The table below lists the band gap, effective electron mass and formation energy of 9 crystals that contain oxygen. All values were calculated with r2SCAN in the unnamed code.

```
crystal,band gap (eV),electron mass (mₑ),formation energy (eV/atom)
VAg3O4 (I-42m),0.9,0.67,-1.23
Na2SO4 (Fddd),5.9,0.53,-1.97
In2SiGeO7 (Imma),2.3,0.27,-2.12
SnSiO4 (Pnc2),3.4,0.30,-2.23
SnSiO3 (P2/c),2.8,0.37,-2.28
Ba3SnO5 (I4/mcm),2.0,0.46,-2.53
MgSi2SnO7 (C2),4.4,0.46,-2.71
Ba2ZrSnO6 (Fm-3m),4.8,0.45,-3.06
La2Y2Sc2O9 (P3m1),3.2,1.59,-3.66
```

The effective electron mass ranges from 0.27 mₑ for In2SiGeO7 to 1.59 mₑ for La2Y2Sc2O9. No clear trend links the formation energy to the effective electron mass in this table. The 4 crystals that contain silicon have a mean effective electron mass of 0.35 mₑ, compared with 0.74 mₑ for the remaining crystals.